Using SIESTA at the vdW-DF-cx level, we calculated the work function and density of states near the Fermi level of 8 films that contain aluminium. The results are tabulated below. The geometries used here were obtained from an earlier relaxation with PBE.

```
crystal,crystal structure,film,work function (eV),DOS within 0.2 eV of the Fermi level (states/eV per atom)
Ti2AlGa(110),Pmmm,9.3 Å,4.11,1.10
Al4RuMo(100),Cmmm,4.5 Å,4.28,0.92
Ba3Al2Si2(010),Immm,7.7 Å,1.95,0.59
Al2NiRu(110),P4/mmm,6.4 Å,4.69,0.52
Al4P2S3(11-20),P-6m2,7.5 Å,5.37,0.50
TiAl2(001),I4_1/amd,18.2 Å,4.03,0.46
Al4CuIr(100),I422,12.1 Å,4.16,0.40
Al4SiC2(11-20),R-3m,8.9 Å,4.01,0.07
```

The largest work function in the table belongs to Al4P2S3(11-20), at 5.37 eV, and the smallest to Ba3Al2Si2(010), at 1.95 eV. The work function does not appear to follow the density of states near the Fermi level in any consistent way here.